Table of Poisson's ratio, density, minimum optical phonon frequency and lattice parameter a for crystals of space group P3m1 that contain phosphorus

Each of the 14 crystals of space group P3m1 that contain phosphorus in this table has its Poisson's ratio, density, minimum optical phonon frequency and lattice parameter a given, calculated with PBE in VASP.

<table>
<tr><th>crystal</th><th>Poisson's ratio</th><th>density (g/cm³)</th><th>min. optical phonon at Γ (cm⁻¹)</th><th>a (Å)</th></tr>
<tr><td>Mg2PCl</td><td>0.3631</td><td>2.169</td><td>75.0</td><td>3.9513</td></tr>
<tr><td>Al3BiSbP</td><td>0.2765</td><td>4.414</td><td>38.2</td><td>4.2751</td></tr>
<tr><td>Al4SbAs2P</td><td>0.2615</td><td>3.494</td><td>47.5</td><td>4.0885</td></tr>
<tr><td>K2Pb2SbP</td><td>0.2597</td><td>4.944</td><td>26.9</td><td>4.4362</td></tr>
<tr><td>Al3SbP2</td><td>0.2584</td><td>3.089</td><td>61.9</td><td>4.0556</td></tr>
<tr><td>Ga2SbP</td><td>0.2439</td><td>4.796</td><td>49.1</td><td>4.1330</td></tr>
<tr><td>AlGa2P3</td><td>0.2383</td><td>3.442</td><td>72.1</td><td>3.8932</td></tr>
<tr><td>Li3LaBiP</td><td>0.2289</td><td>5.239</td><td>75.6</td><td>4.4877</td></tr>
<tr><td>Ga3AsP2</td><td>0.2253</td><td>4.400</td><td>62.1</td><td>3.9485</td></tr>
<tr><td>B4AsPN2</td><td>0.2198</td><td>3.927</td><td>126.5</td><td>2.9539</td></tr>
<tr><td>AlBP2</td><td>0.2178</td><td>2.568</td><td>129.0</td><td>3.5188</td></tr>
<tr><td>Li3LaSbP</td><td>0.2168</td><td>4.226</td><td>89.6</td><td>4.4415</td></tr>
<tr><td>AlBPN</td><td>0.2147</td><td>2.956</td><td>184.4</td><td>3.1732</td></tr>
<tr><td>Li3LaAsP</td><td>0.1950</td><td>3.966</td><td>105.5</td><td>4.2941</td></tr>
</table>

Crystals with a higher minimum optical phonon frequency mostly have a lower Poisson's ratio. Compare Mg2PCl and Ga2SbP. The minimum optical phonon frequency of Mg2PCl is higher, 75.0 cm⁻¹ against 49.1 cm⁻¹, but its Poisson's ratio is higher: 0.3631 against 0.2439. If we group by whether the crystals contain lanthanum, the 3 that do average 0.2136 in Poisson's ratio, and the others 0.2526.